Computed band gap, electron affinity and ionisation energy for films with (11-20) faces

Calculations with HSE06@PBE in GPAW 26.7.0 give the band gap, electron affinity and ionisation energy of 15 films with (11-20) faces, collected in the table. Before the calculations, each crystal structure was relaxed with PBE.

| crystal | crystal structure | film | band gap (eV) | electron affinity (eV) | ionisation energy (eV) |
|---|---|---|---|---|---|
| KNaCl2(11-20) | R-3m | 6.4 Å | 5.369 | 1.5 | 6.85 |
| CsBiF6(11-20) | R-3 | 12.4 Å | 5.007 | 6.4 | 11.39 |
| CsKBr2(11-20) | R-3m | 9.9 Å | 4.880 | 1.5 | 6.33 |
| La2WO6(11-20) | R-3 | 9.6 Å | 4.790 | 2.2 | 6.99 |
| Mg2SeS(11-20) | R3m | 6.2 Å | 3.653 | 3.0 | 6.61 |
| Zn6Cd2SeS7(11-20) | – | 8 Å, Se at the surface | 3.242 | 3.6 | 6.87 |
| ZnO(11-20) | wurtzite | 9.9 Å | 2.848 | 4.7 | 7.60 |
| SiGe(11-20) | wurtzite | 5.9 Å, H-capped | 2.834 | 2.7 | 5.50 |
| MgSiN2(11-20) | R3m | 7.7 Å | 2.790 | 3.0 | 5.76 |
| Zn2TeS(11-20) | R3m | 6.2 Å | 2.718 | 3.4 | 6.13 |
| Ag2BrCl(11-20) | R-3m | 6.1 Å | 2.147 | 4.5 | 6.63 |
| Al2CS(11-20) | P3m1 | 5.2 Å | 1.651 | 3.4 | 5.03 |
| Mg2PBr(11-20) | R3m | 16.9 Å | 1.591 | 4.0 | 5.55 |
| GaAs(11-20) | wurtzite | 12.2 Å | 1.552 | 3.8 | 5.36 |
| SiSnC2(11-20) | R3m | 5.0 Å | 0.786 | 4.4 | 5.20 |

A higher ionisation energy mostly goes with a larger band gap. Compared with CsKBr2(11-20), ZnO(11-20) has a higher ionisation energy, 7.60 eV against 6.33 eV, and nevertheless a smaller band gap, 2.848 eV against 4.880 eV. Another counterexample involves Ag2BrCl(11-20) and SiGe(11-20). Although Ag2BrCl(11-20) has the higher ionisation energy of the two (6.63 eV against 5.50 eV), its band gap of 2.147 eV is smaller than the value of 2.834 eV for SiGe(11-20). A nearly equal ionisation energy does not imply a similar band gap: KNaCl2(11-20) and Zn6Cd2SeS7(11-20) show 6.85 eV and 6.87 eV, but 5.369 eV and 3.242 eV.